**Substitution energy and maximum gap near the Fermi level of point defects in crystals that contain oxygen**

For 9 point defects in crystals that contain oxygen, substitution energy and maximum gap near the Fermi level were calculated with PBEsol, using VASP 6.6.1. The results are tabulated below.

| crystal | crystal structure | defect | substitution energy (eV) | max. gap near the Fermi level (eV) |
|---|---|---|---|---|
| SiO2 | C2/c | Ga-doped, cell of 24 atoms | 5.639 | 5.1 |
| TiSiO4 | C2 | Ga-doped, cell of 36 atoms | 5.638 | 3.9 |
| LiTaO3 | R3c | Pd-doped, cell of 40 atoms | 5.445 | 1.0 |
| AlGaO3 | R-3 | Co-doped, cell of 40 atoms | 3.540 | 1.5 |
| LiAg3O2 | Ibam | Cd-doped, cell of 24 atoms | 2.496 | 0.4 |
| TiO2 | P4_2/mnm | Nb-doped, cell of 24 atoms | 1.235 | 2.0 |
| HfTi3O8 | Immm | Ta-doped, cell of 36 atoms | 0.822 | 2.2 |
| ScInCu2O4 | P2/m | Zn-doped, cell of 32 atoms | 0.233 | 1.1 |
| ScTaPb2O6 | Pmm2 | Sn-doped, cell of 40 atoms | 0.101 | 2.3 |

Of all entries, Ga-doped SiO2 shows the largest maximum gap near the Fermi level (5.1 eV) and Cd-doped LiAg3O2 the smallest (0.4 eV). Within these crystals, maximum gap near the Fermi level says little about substitution energy.

The defects are treated as neutral, with energies for atom exchange against the pure elements.